This data set holds 10 crystals of space group C2/m with their formation energy, volume per atom and density, all calculated with LDA using GPAW. Whether every crystal in this data set can be made was not shown by these calculations. Some are known only on paper.

```
crystal     formation energy (eV/atom)  volume per atom (Å³)  density (g/cm³)
Ba4ZrSnO8                       -3.083                 15.94              6.6
Ba4HfSnO8                       -3.092                 15.89              7.3
Ba4TiSnO8                       -3.016                 15.21              6.6
Y6ScInN8                        -1.830                 13.29              6.3
RuWSi4                          -0.351                 12.94              8.5
Sc2InN3                         -1.512                 11.28              6.1
Mn2P2O7                         -2.087                 11.08              3.9
AlCu3Rh2O6                      -1.324                 10.74              6.7
SiGeSn2O8                       -2.211                 10.07              6.4
Be3Cu                           -0.069                  8.41              4.5
```

Where the formation energy was higher, the volume per atom was mostly smaller. RuWSi4 and SiGeSn2O8 did not fit this. The formation energy of RuWSi4 was higher (-0.351 eV/atom against -2.211 eV/atom), but its volume per atom, 12.94 Å³, was larger than the 10.07 Å³ of SiGeSn2O8.